For 6 point defects in crystals that contain oxygen, the maximum atomic spin moment and maximum gap near the Fermi level were calculated with r2SCAN+rVV10, using the unnamed plane-wave code. The results are given in the table below.

```
crystal  crystal structure                                      defect  max. spin moment of an atom (μB)  max. gap near the Fermi level (eV)
Y2O3                  Ia-3                  Ba-doped, cell of 40 atoms                               0.1                                 4.5
YTaO4                 C2/c                  Mg-doped, cell of 24 atoms                               0.2                                 4.5
Lu3GaO6                R-3  Ga vacancy (site 2 of 2), cell of 39 atoms                               0.3                                 4.3
MgH2O2               P-3m1                 H vacancy, cell of 44 atoms                               0.8                                 3.9
Mg6NiO8              Fm-3m           Mg interstitial, cell of 31 atoms                               0.9                                 2.3
MoO3                  Pnma                                      25% Fe                               1.4                                 0.3
```

The maximum gap near the Fermi level and the maximum atomic spin moment mostly move in opposite directions. A crystal with a larger maximum gap near the Fermi level usually has a smaller maximum atomic spin moment.